Below are 11 crystals of three elements with their effective electron mass, mean nearest-neighbour distance and effective hole mass. All values are calculated, with rVV10 in the unnamed plane-wave code.

| crystal | structure | electron mass (mₑ) | mean nearest-neighbour distance (Å) | hole mass (mₑ) |
|---|---|---|---|---|
| Y2Ge2Te5 | P-3m1 | 0.182 | 3.032 | 1.23 |
| Pb2SeS | P4/nmm | 0.136 | 3.020 | 0.14 |
| WTeSe | Cm | 0.595 | 2.639 | 1.20 |
| ZrHfS4 | P-3m1 | 0.800 | 2.579 | 0.71 |
| Mo4TeS7 | Cm | 0.681 | 2.461 | 0.93 |
| Ga2Se2S3 | C2/m | 0.204 | 2.405 | 0.34 |
| Ga2BrN | P-6m2 | 0.815 | 2.317 | 1.49 |
| CdSnO2 | P4mm | 0.405 | 2.245 | 0.81 |
| ZnPb2F6 | I4/mmm | 0.827 | 2.239 | 1.19 |
| Bi2SeO5 | Aem2 | 0.633 | 1.974 | 1.55 |
| H8Se3C16 | P2_12_12_1 | 3.173 | 1.269 | 3.52 |

As a rule, the effective electron mass falls as the mean nearest-neighbour distance rises in this table, though not in every case. I note ZrHfS4 and CdSnO2 as one departure from the rule. The mean nearest-neighbour distance of ZrHfS4 (2.579 Å) is larger than that of CdSnO2 (2.245 Å), and still its effective electron mass, 0.800 mₑ, is larger than 0.405 mₑ. The tendency likewise fails for Ga2BrN and Bi2SeO5. With 2.317 Å, Ga2BrN has the larger mean nearest-neighbour distance of the two (Bi2SeO5: 1.974 Å), and still its effective electron mass of 0.815 mₑ is larger than the 0.633 mₑ of Bi2SeO5. The mean nearest-neighbour distance ranges from 1.269 Å for H8Se3C16 to 3.032 Å for Y2Ge2Te5.